The table below lists formation energy, density and lattice parameter a for 8 crystals of space group P-4m2 that contain nitrogen, calculated with SevenNet-0 in SevenNet.

```
crystal	formation energy (eV/atom)	density (g/cm³)	a (Å)
ScGaN2	-1.03	4.5	3.353
AlBN2	-1.03	3.3	2.811
GaAlN2	-0.99	4.6	3.160
YGaN2	-0.85	5.1	3.543
ScInN2	-0.83	5.1	3.518
KNbCuN2	-0.29	4.3	3.740
GaInN2	-0.18	6.4	3.378
RbGaCuN2	0.14	4.7	3.636
```

Of all entries, KNbCuN2 has the largest lattice parameter a (3.740 Å) and AlBN2 the smallest (2.811 Å). In general, the lattice parameter a is larger where the formation energy is higher. An exception is found in GaInN2 and YGaN2: the formation energy of GaInN2 is higher (-0.18 eV/atom against -0.85 eV/atom), but its lattice parameter a of 3.378 Å is smaller than the 3.543 Å of YGaN2.